**The band gaps of crystals of space group I-4 that contain oxygen**

The table below lists the band gaps of 12 crystals of space group I-4 that contain oxygen, which I calculated with PBE in GPAW 26.7.0. The crystal structures had been relaxed beforehand with a different method, PBEsol. The mean atomic mass in the table is not a result of the calculations. It follows directly from the formula.

\begin{tabular}{lrr}
\hline
crystal & mean atomic mass (u) & band gap (eV) \\
\hline
BeSO4 & 18 & 7.114 \\
LiGeBO4 & 22 & 4.771 \\
Zn4SiGeO8 & 35 & 2.413 \\
LaScNb2O8 & 41 & 3.481 \\
LiLaTe2O8 & 44 & 2.203 \\
BaSrZrTiO6 & 46 & 2.580 \\
HfGe2SnO8 & 48 & 2.506 \\
MgZrHfPbO6 & 60 & 3.130 \\
BaSrW2O8 & 60 & 4.453 \\
CaZrHfPbO6 & 61 & 3.379 \\
SrZrHfPbO6 & 66 & 3.437 \\
BaZrHfPbO6 & 71 & 3.367 \\
\hline
\end{tabular}

I find the largest band gap for BeSO4, at 7.114 eV, and the smallest for LiLaTe2O8, at 2.203 eV. A plot of band gap against mean atomic mass for these crystals would show no clear trend. I find no consistent direction in the band gap along MgZrHfPbO6 3.130 eV, CaZrHfPbO6 3.379 eV, SrZrHfPbO6 3.437 eV, BaZrHfPbO6 3.367 eV, although one element simply moves down its group.